For 9 crystals of two elements, the bulk moduli were calculated with RPBE using the unnamed code, and the results are collected below. The mean atomic mass in the table is not a calculated result. It follows directly from the formula.

| crystal | bulk modulus (GPa) | mean atomic mass (u) |
|---|---|---|
| Be2C (antifluorite) | 194 | 10 |
| NiSi2 (fluorite) | 139 | 38 |
| FeAl (CsCl type) | 170 | 41 |
| SrF2 (fluorite) | 55 | 42 |
| NiAl (CsCl type) | 149 | 43 |
| NaBr (rock salt) | 16 | 51 |
| InN (zinc blende) | 112 | 64 |
| PtAl2 (fluorite) | 124 | 83 |
| Sb2Te3 (tetradymite) | 1 | 125 |

Of all the crystals listed, Be2C comes out with the highest bulk modulus (194 GPa), while Sb2Te3 has the lowest (1 GPa). The mean atomic mass mostly falls as the bulk modulus rises. PtAl2 does not fit this tendency. Its bulk modulus is higher than that of SrF2 (124 GPa against 55 GPa), yet its mean atomic mass is higher (83 u against 42 u). The 3 crystals that contain aluminium have a mean bulk modulus of 148 GPa, the others one of 86 GPa.